The following table gives density of states near the Fermi level, maximum shift of a host atom and outward shift of the neighbours for 12 indium vacancies in crystals that contain indium, as calculated by VASP 6.6.1 at the PBEsol level.

| crystal | crystal structure | defect | DOS within 0.4 eV of the Fermi level (states/eV per atom) | max. shift of a host atom (Å) | mean outward shift of neighbours (Å) |
|---|---|---|---|---|---|
| AlIn2Sb2N | P3m1 | In vacancy (4-fold site), cell of 23 atoms | 0.3 | 0.56 | −0.493 |
| InAu3 | Pmmn | In vacancy, cell of 31 atoms | 0.3 | 0.11 | −0.059 |
| GaIn5As6 | Amm2 | In vacancy (next to 6 As, 1 Ga and 1 In), cell of 23 atoms | 0.3 | 1.00 | −0.214 |
| KIn9Ni2 | P6/mmm | In vacancy (next to 8 In and 2 Ni), cell of 23 atoms | 0.4 | 0.22 | −0.061 |
| GaInSe2 | P4/mmm | In vacancy, cell of 31 atoms | 0.4 | 0.05 | 0.034 |
| In2Pt | antifluorite | In vacancy, cell of 23 atoms | 0.4 | 0.11 | 0.077 |
| Na3In2Ag | Fd-3m | In vacancy, cell of 23 atoms | 0.4 | 0.13 | −0.029 |
| ScNbInC | P-6m2 | In vacancy (next to 6 In and 6 Sc), cell of 31 atoms | 0.4 | 0.04 | 0.007 |
| InSb | Cmcm | In vacancy (site 1 of 2), cell of 23 atoms | 0.4 | 1.04 | −0.083 |
| In4CuAg | I422 | In vacancy, cell of 23 atoms | 0.4 | 0.31 | −0.052 |
| YIn3 | Cu3Au type | In vacancy, cell of 31 atoms | 0.4 | 0.10 | −0.050 |
| Na3In | I4/mmm | In vacancy, cell of 31 atoms | 0.5 | 0.09 | 0.064 |

A larger maximum shift of a host atom mostly goes with a smaller outward shift of the neighbours. The In vacancy in In2Pt departs from the tendency relative to the In vacancy in ScNbInC: maximum shift of a host atom 0.11 Å against 0.04 Å, outward shift of the neighbours 0.077 Å against 0.007 Å. Its outward shift of the neighbours is thus larger although its maximum shift of a host atom is larger. The tendency also fails for the In vacancy in InSb relative to the In vacancy in AlIn2Sb2N. With maximum shift of a host atom values of 1.04 Å and 0.56 Å, the In vacancy in InSb has the larger maximum shift of a host atom, whereas its outward shift of the neighbours of −0.083 Å is larger than the value of −0.493 Å for the In vacancy in AlIn2Sb2N. Maximum shift of a host atom ranges from 0.04 Å for the In vacancy in ScNbInC to 1.04 Å for the In vacancy in InSb.